Table of density and volume per atom, calculated with EAM in LAMMPS 22 Jul 2025, covering 11 crystals of space group R-3m. Unlike the other columns, the mean atomic mass follows from the formula alone.

| crystal | density (g/cm³) | mean atomic mass (u) | volume per atom (Å³) |
|---|---|---|---|
| Al4Ag | 4.309 | 43.2 | 16.630 |
| FePd | 10.145 | 81.1 | 13.280 |
| Fe6CoPt | 10.591 | 73.6 | 11.545 |
| Ag | 10.475 | 107.9 | 17.100 |
| FeCo | 8.439 | 57.4 | 11.293 |
| Ru | 11.942 | 101.1 | 14.053 |
| FeCo3 | 8.607 | 58.2 | 11.221 |
| TaCo3 | 12.115 | 89.4 | 12.259 |
| Cu3Pt | 12.974 | 96.4 | 12.342 |
| CoNi6Pt | 11.244 | 75.8 | 11.190 |
| Co2Ni4Pt | 11.230 | 78.2 | 11.570 |

Of all entries, Cu3Pt shows the highest density (12.974 g/cm³) and Al4Ag the lowest (4.309 g/cm³). In crystals whose density is higher, the mean atomic mass is mostly higher.

Against the trend, TaCo3 has a mean atomic mass of 89.4 u, lower than the 107.9 u of Ag, even though its density of 12.115 g/cm³ is higher than the 10.475 g/cm³ of Ag. Volume per atom: 17.100 Å³ for Ag, 12.259 Å³ for TaCo3. The extra room taken by each atom in Ag outweighs their greater mass, which makes it the less dense crystal. Fe6CoPt and FePd also go against the trend. Fe6CoPt has the higher density (10.591 g/cm³ against 10.145 g/cm³), yet its mean atomic mass is lower (73.6 u against 81.1 u). FePd is the less dense of the two even though its atoms are heavier. The reason is that they take up more room: 13.280 Å³ per atom against 11.545 Å³ for Fe6CoPt. For the 4 entries that contain platinum, the mean density comes to 11.510 g/cm³, against 9.433 g/cm³ for the others. The density hardly differs between Fe6CoPt (10.591 g/cm³) and Ag (10.475 g/cm³), yet the mean atomic mass does: 73.6 u against 107.9 u.